Results for crystals that contain nickel: density, net spin moment per atom and degree of spin polarisation near the Fermi level

For 8 crystals that contain nickel I computed the density, net spin moment per atom and degree of spin polarisation near the Fermi level with PBEsol in GPAW. The table gives the results.

```
crystal,structure,density (g/cm³),net moment per atom (μB),degree of spin polarisation (%)
Co3Ni3Ru2,P4mm,10.33,0.6,6.09
MnFe2Ni3,Pmmm,8.82,1.3,30.15
NiCu,CsCl type,9.31,0.1,42.35
AlCoNiPt,Pmmm,11.48,0.4,59.93
FeCoNi2,F-43m,8.95,1.4,65.67
FeCoNi,I4mm,8.91,1.6,65.97
Ni2AgRh,P3m1,10.48,0.5,66.15
GaCo4Ni3,P4/mmm,9.23,1.0,66.20
```

Crystals with a larger net spin moment per atom mostly have a lower density. Compared with NiCu, Ni2AgRh has a larger net spin moment per atom (0.5 μB against 0.1 μB) and still a density that is higher (10.48 g/cm³ against 9.31 g/cm³). AlCoNiPt has the highest density in the table (11.48 g/cm³), and MnFe2Ni3 has the lowest density (8.82 g/cm³). Taking the 3 crystals that contain iron separately, I get a mean density of 8.89 g/cm³. The other crystals average 10.17 g/cm³.